## Computed electron affinity and minimum direct gap across films that contain sulfur

For this screening we calculated the electron affinity and minimum direct gap of 11 films that contain sulfur using r2SCAN as implemented in the unnamed plane-wave code, and the results are collected in the table.

```
crystal	crystal structure	film	electron affinity (eV)	minimum direct gap (eV)
Mg4Se3S(11-20)	P-6m2	4.5 Å	2.904	3.2
Lu4S5O(100)	C2	19.6 Å	2.925	3.0
Y10S2O13(100)	–	11 Å, S at the surface	2.890	2.7
Zn6Cd2S7O(11-20)	–	8 Å, O at the surface	3.776	2.4
In2S3(10-10)	R-3c	3.8 Å	4.340	2.3
Mg2Hg2SeS3(11-20)	R3m	8.4 Å	4.258	2.0
CaCu2S2(11-20)	P-3m1	15.4 Å	2.440	1.6
GeSnSeS(11-20)	R3m	6.0 Å	4.163	1.5
Mg2SnS3(010)	Immm	8.2 Å	3.231	1.4
LaHS(100)	P4/nmm	12.2 Å	2.880	1.1
Cu2GeS3(100)	Imm2	3.7 Å	3.986	1.1
```

In2S3(10-10) stands out with the largest electron affinity in the table (4.340 eV), and CaCu2S2(11-20) has the smallest electron affinity (2.440 eV). In this table, the electron affinity and the minimum direct gap show no clear relation to each other. Lu4S5O(100) and LaHS(100) have nearly the same electron affinity (2.925 eV and 2.880 eV), but their values of minimum direct gap differ clearly: 3.0 eV against 1.1 eV.